## Crystals of space group P4/nmm that contain tin: lattice parameter a and maximum zone-centre phonon frequency without LO shift

The following 6 crystals of space group P4/nmm that contain tin were calculated with SevenNet-0 in SevenNet, and the table reports their lattice parameter a and maximum zone-centre phonon frequency without LO shift.

| crystal | a (Å) | max. phonon at Γ, no LO shift (cm⁻¹) |
|---|---|---|
| InAuSn | 4.77 | 110.6 |
| BaSrHfSnO6 | 5.90 | 793.2 |
| MgPd2Sn2 | 4.14 | 215.1 |
| LiPd2Sn2 | 4.32 | 205.6 |
| CaTi2Sn2 | 4.44 | 264.9 |
| CaCu2Sn2 | 4.45 | 193.2 |

The lattice parameters a and maximum zone-centre phonon frequencies without LO shift listed here do not follow each other in any evident way. Of all entries, BaSrHfSnO6 shows the largest lattice parameter a (5.90 Å). At the other end stands MgPd2Sn2, with 4.14 Å.